Calculated work function, density of states near the Fermi level and surface energy of films that contain zinc

For 7 films that contain zinc we computed the work function, density of states near the Fermi level and surface energy at the PBE level in Quantum ESPRESSO 7.5. The results are given in the following table.

```
crystal        crystal structure    film  work function (eV)  DOS within 0.2 eV of the Fermi level (states/eV per atom)  surface energy (J/m²)
Mg4ZnPd(100)                C2/m  10.1 Å                 3.4                                                       0.35                  0.698
ScZn2(001)              I4_1/amd  11.8 Å                 3.5                                                       0.77                  0.897
ZrNbZn2(010)                Amm2   7.9 Å                 3.5                                                       1.17                  1.604
ZnCd(11-20)              WC type  10.2 Å                 4.0                                                       0.32                  0.411
ZnAl4Cu(100)                I422   9.3 Å                 4.1                                                       0.40                  0.987
Zn2AlNi3(101)             P4/mmm   8.0 Å                 4.2                                                       0.52                  1.787
Nb3ZnNi(110)                I4mm   4.7 Å                 4.4                                                       1.13                  1.805
```

The largest work function in the table belongs to Nb3ZnNi(110) (4.4 eV), and the smallest to Mg4ZnPd(100) (3.4 eV). Crystals with a higher surface energy tend to have a larger work function as well, though not in every case. One exception is ScZn2(001) compared with ZnCd(11-20): ScZn2(001) has the higher surface energy of the two (0.897 J/m² against 0.411 J/m²), yet its work function is smaller (3.5 eV against 4.0 eV).